I calculated the volumes per atom of 19 crystals that contain yttrium with PBEsol, using the unnamed plane-wave code, and collect the results in the table below. The mean atomic mass is given for reference and comes from the chemical formula, not from any calculation.

```json
[
  {"crystal": "YScAl2O6 (I-42m)", "volume per atom (Å³)": 9.65, "mean atomic mass (u)": 28.4},
  {"crystal": "YFeBC (P4mm)", "volume per atom (Å³)": 11.90, "mean atomic mass (u)": 41.9},
  {"crystal": "Y3Sc4N7 (R-3m)", "volume per atom (Å³)": 12.48, "mean atomic mass (u)": 38.9},
  {"crystal": "YTaC2 (R-3m)", "volume per atom (Å³)": 12.84, "mean atomic mass (u)": 73.5},
  {"crystal": "Ba2YCu3O7 (Pmmm)", "volume per atom (Å³)": 12.93, "mean atomic mass (u)": 51.2},
  {"crystal": "YAlBi2O6 (P4/mmm)", "volume per atom (Å³)": 13.18, "mean atomic mass (u)": 63.0},
  {"crystal": "YSc4BN6 (P3m1)", "volume per atom (Å³)": 13.50, "mean atomic mass (u)": 30.3},
  {"crystal": "Y2AlGaCo8 (Cmmm)", "volume per atom (Å³)": 13.68, "mean atomic mass (u)": 62.2},
  {"crystal": "PrYO2F2 (R3m)", "volume per atom (Å³)": 13.73, "mean atomic mass (u)": 50.0},
  {"crystal": "YRh3C (Pm-3m)", "volume per atom (Å³)": 14.01, "mean atomic mass (u)": 81.9},
  {"crystal": "YScFe4 (F-43m)", "volume per atom (Å³)": 14.22, "mean atomic mass (u)": 59.5},
  {"crystal": "YGa2Sb2N5 (I-4m2)", "volume per atom (Å³)": 15.13, "mean atomic mass (u)": 54.2},
  {"crystal": "YOs2Si2 (I4/mmm)", "volume per atom (Å³)": 16.41, "mean atomic mass (u)": 105.1},
  {"crystal": "YPt5 (P6/mmm)", "volume per atom (Å³)": 17.73, "mean atomic mass (u)": 177.4},
  {"crystal": "YPt2PbP (P4/nmm)", "volume per atom (Å³)": 19.89, "mean atomic mass (u)": 143.4},
  {"crystal": "YTaO4 (Pmma)", "volume per atom (Å³)": 21.89, "mean atomic mass (u)": 55.6},
  {"crystal": "YAgTeO (P3m1)", "volume per atom (Å³)": 22.41, "mean atomic mass (u)": 85.1},
  {"crystal": "YSn3 (Fm-3m)", "volume per atom (Å³)": 26.64, "mean atomic mass (u)": 111.3},
  {"crystal": "YBi (rock salt)", "volume per atom (Å³)": 30.34, "mean atomic mass (u)": 148.9}
]
```

The calculated volume per atom is smallest for YScAl2O6, with 9.65 Å³, and largest for YBi, with 30.34 Å³. As a rule, though not without exception, a crystal with a larger volume per atom also has a higher mean atomic mass here.

I find a departure from this tendency in PrYO2F2 and YTaC2. The volume per atom is 13.73 Å³ for PrYO2F2 and 12.84 Å³ for YTaC2, so it is larger for PrYO2F2, yet the mean atomic mass of PrYO2F2, 50.0 u, is lower than the 73.5 u of YTaC2. A further exception is found for YTaO4 and YRh3C: YTaO4 has the larger volume per atom (21.89 Å³ against 14.01 Å³), yet its mean atomic mass of 55.6 u is lower than the 81.9 u of YRh3C. The mean volume per atom is 12.17 Å³ among the 3 crystals that contain aluminium and 17.25 Å³ among those that do not.